## Calculated distance to the site's neighbours and change in volume per atom of point defects in crystals that contain silicon

The table lists the distance to the site's neighbours and change in volume per atom of 11 point defects in crystals that contain silicon. All values were calculated with PET-OMat-S in UPET.

```
crystal,crystal structure,defect,mean distance to neighbours (Å),change in volume (%)
Si7Ge3,R3m,"P-doped, cell of 30 atoms",2.35,-1.08
SiS2,I-42d,"Au-doped, cell of 24 atoms",2.37,2.93
LaMn2Si2,I4/mmm,"As-doped, cell of 25 atoms",2.42,0.31
CeRu2Si2,I4/mmm,10% Ni,2.46,-0.88
CaCu2Si2,I4/mmm,25% Ge,2.47,2.07
NiSi,Pnma,"12.5% Ga, −0.5% biaxial strain in the (001) plane",2.49,1.46
PdPtSi,half-Heusler,"Al-doped, cell of 24 atoms",2.53,0.49
Ti2Si3Ge,C2,"Hf-doped, cell of 36 atoms",2.77,1.27
PdPtSi2,Pmc2_1,"6.25% Sn, +2.4% biaxial strain in the (010) plane",2.78,1.27
Cu2HgSiTe4,I-42m,"In-doped, cell of 32 atoms",2.92,0.64
CaPtSi3,I4mm,"Sr-doped, cell of 25 atoms",3.30,0.91
```

In this table, the distance to the site's neighbours of Sr-doped CaPtSi3 is the largest, at 3.30 Å. That of P-doped Si7Ge3 is the smallest, at 2.35 Å. Knowing the distance to the site's neighbours of a crystal here says little about its change in volume per atom.